**Table of films that contain aluminium with ionisation energy, surface energy, mean nearest-neighbour distance and band gap**

What follows is a table of 11 films that contain aluminium. The ionisation energy, surface energy, mean nearest-neighbour distance and band gap in it were calculated at the PBEsol level with VASP.

| crystal | crystal structure | film | ionisation energy (eV) | surface energy (J/m²) | mean nearest-neighbour distance (Å) | band gap (eV) |
|---|---|---|---|---|---|---|
| Al2GaN3(010) | Imm2 | 14.1 Å | 5.64 | 2.45 | 1.87 | 2.28 |
| AlN(10-10) | wurtzite | 16.2 Å | 5.72 | 2.31 | 1.86 | 2.73 |
| AlBN2(11-20) | P3m1 | 4.3 Å | 4.98 | 1.61 | 1.57 | 1.85 |
| AlInAsP(010) | Cc | 8.2 Å | 5.36 | 0.73 | 2.42 | 1.27 |
| Al2GaIn2As5(010) | Cm | 6.2 Å | 5.13 | 0.70 | 2.49 | 0.27 |
| Al5As4P(11-20) | R3m | 4.0 Å | 5.73 | 0.69 | 2.37 | 1.91 |
| Al2SbAs(11-20) | P3m1 | 6.3 Å | 5.11 | 0.62 | 2.50 | 0.52 |
| Al4InSb5(11-20) | R3m | 8.8 Å | 4.84 | 0.56 | 2.68 | 0.67 |
| Al5Sb4As(11-20) | R3m | 4.3 Å | 5.25 | 0.53 | 2.56 | 1.45 |
| AlAs(001) | Pa-3 | 7.0 Å | 5.60 | 0.48 | 2.42 | 1.60 |
| InAlSb2(11-20) | P3m1 | 4.5 Å | 5.21 | 0.43 | 2.67 | 1.42 |

The band gap ranges from 0.27 eV for Al2GaIn2As5(010) up to 2.73 eV for AlN(10-10). As a rough rule, crystals with a larger band gap here tend to have a smaller mean nearest-neighbour distance, though not in every case.

InAlSb2(11-20) and Al2GaIn2As5(010) go against the trend. The band gap is larger for InAlSb2(11-20) (1.42 eV versus 0.27 eV), but the mean nearest-neighbour distance of InAlSb2(11-20) (2.67 Å) is larger than that of Al2GaIn2As5(010) (2.49 Å). Likewise, Al2GaN3(010) does not follow the pattern when compared with AlBN2(11-20). Its band gap is larger, at 2.28 eV against 1.85 eV, while its mean nearest-neighbour distance, at 1.87 Å, is larger than that of AlBN2(11-20), which is 1.57 Å. Splitting the table helps here: 3 crystals contain nitrogen, with a mean band gap of 2.29 eV, while the others average 1.14 eV.